For this exercise, the band gap and formation energy of 9 crystals that contain lead were calculated with PBEsol, using Quantum ESPRESSO 7.5, and collected in the table below.

| crystal | band gap (eV) | formation energy (eV/atom) |
|---|---|---|
| ZrHfPb2O6 (I4/m) | 2.09 | -2.5619 |
| Li2GePbS4 (P-42_1m) | 0.00 | -0.5959 |
| Li2PbBiSb (P4mm) | 0.00 | -0.1074 |
| SiPb2C (Cm) | 0.00 | 0.7085 |
| LaTiAlPbO6 (F-43m) | 2.58 | -2.8827 |
| BaZrHfPbO6 (Pmmm) | 3.42 | -2.9956 |
| Pb4TeSe3 (C2/m) | 0.29 | -0.4907 |
| WMoPb2O8 (I-4) | 2.73 | -1.9023 |
| PbSnS2 (P4/mmm) | 0.00 | -0.5099 |

When the crystals were compared by formation energy and by band gap, a higher formation energy was mostly matched by a smaller band gap. Comparing Pb4TeSe3 with Li2GePbS4 gave a counterexample. The formation energy of Pb4TeSe3, -0.4907 eV/atom, was higher than that of Li2GePbS4, -0.5959 eV/atom, whereas its band gap, 0.29 eV, was larger than the 0.00 eV found for Li2GePbS4.